**A table of degree of spin polarisation near the Fermi level and maximum atomic spin moment for crystals of two elements**

To get a feel for how such data can be read, we start from a table of 10 crystals of two elements. Their degree of spin polarisation near the Fermi level and maximum atomic spin moment were calculated with PBEsol in FLEUR. It is important to know that the atomic positions and cell shapes came from an earlier relaxation with PBE.

```json
[
  {"crystal": "MnNi", "structure": "P4/mmm", "degree of spin polarisation (%)": 59.7, "max. spin moment of an atom (μB)": 3.46},
  {"crystal": "MnZn3", "structure": "P6_3/mmc", "degree of spin polarisation (%)": 22.8, "max. spin moment of an atom (μB)": 3.20},
  {"crystal": "Fe3Pd2", "structure": "R-3m", "degree of spin polarisation (%)": 70.8, "max. spin moment of an atom (μB)": 2.98},
  {"crystal": "Fe2Co3", "structure": "I4/mmm", "degree of spin polarisation (%)": 59.5, "max. spin moment of an atom (μB)": 2.74},
  {"crystal": "Ga2Fe", "structure": "P4/mmm", "degree of spin polarisation (%)": 43.2, "max. spin moment of an atom (μB)": 1.89},
  {"crystal": "Co3Ir", "structure": "P-6m2", "degree of spin polarisation (%)": 15.0, "max. spin moment of an atom (μB)": 1.76},
  {"crystal": "Mn3Ga", "structure": "P6_3/mmc", "degree of spin polarisation (%)": 58.0, "max. spin moment of an atom (μB)": 1.17},
  {"crystal": "VO2", "structure": "rutile", "degree of spin polarisation (%)": 91.6, "max. spin moment of an atom (μB)": 0.91},
  {"crystal": "Ni4Pd", "structure": "Immm", "degree of spin polarisation (%)": 79.7, "max. spin moment of an atom (μB)": 0.73},
  {"crystal": "Al2Co", "structure": "CdI2 type", "degree of spin polarisation (%)": 7.8, "max. spin moment of an atom (μB)": 0.56}
]
```

Reading down the column, we find that the degree of spin polarisation near the Fermi level is highest for VO2, at 91.6 %, and lowest for Al2Co, at 7.8 %. The maximum atomic spin moment and the degree of spin polarisation near the Fermi level do not seem to follow each other in any clear way for the crystals listed. If we separate the crystals that contain cobalt from the others, we find a mean degree of spin polarisation near the Fermi level of 27.4 % for these 3 and 60.8 % for the remaining ones.